### Crystals of space group C2: band gaps

For this exercise I calculated the band gaps of 16 crystals of space group C2 with HSE06@PBE, running GPAW 26.7.0, and collected the results in the table below. The crystal structures come from an earlier relaxation with PBE. The mean atomic mass column is taken from the formula, not from the calculations.

```
crystal	band gap (eV)	mean atomic mass (u)
HfSiO4	6.2	45.1
LaYTa2O8	5.9	59.8
Si3Pb2C5	2.5	55.9
Ga4N3F3	2.3	37.8
Al7As4P3	2.2	41.5
In2HgAs2Br2	1.8	105.7
K2Hg3Ge2Se8	1.7	97.1
Al3In2As5	1.5	68.5
Zn2GeP2Cl2	1.5	48.0
Al6Sb2AsP3	1.4	47.8
Ag6TeSCl2	1.4	87.8
MgZn2Cd3Hg2Te8	1.2	119.6
Rb3KPd6Te8	1.2	108.6
MgHg3Sn2Se8	1.1	106.8
GaAuGeTe2Se2	0.9	107.5
Te2Se	0.8	111.4
```

The band gap ranges from 0.8 eV for Te2Se up to 6.2 eV for HfSiO4. A higher mean atomic mass tends to come with a smaller band gap here, although the pattern is not strict. Among the exceptions I count In2HgAs2Br2 and Al6Sb2AsP3. Here the crystal with the higher mean atomic mass, In2HgAs2Br2 (105.7 u against 47.8 u), has the larger band gap (1.8 eV against 1.4 eV). Another pair that breaks the pattern is LaYTa2O8 and Al7As4P3. Of the two, LaYTa2O8 has the higher mean atomic mass (59.8 u against 41.5 u), but its band gap of 5.9 eV is larger than the 2.2 eV found for Al7As4P3.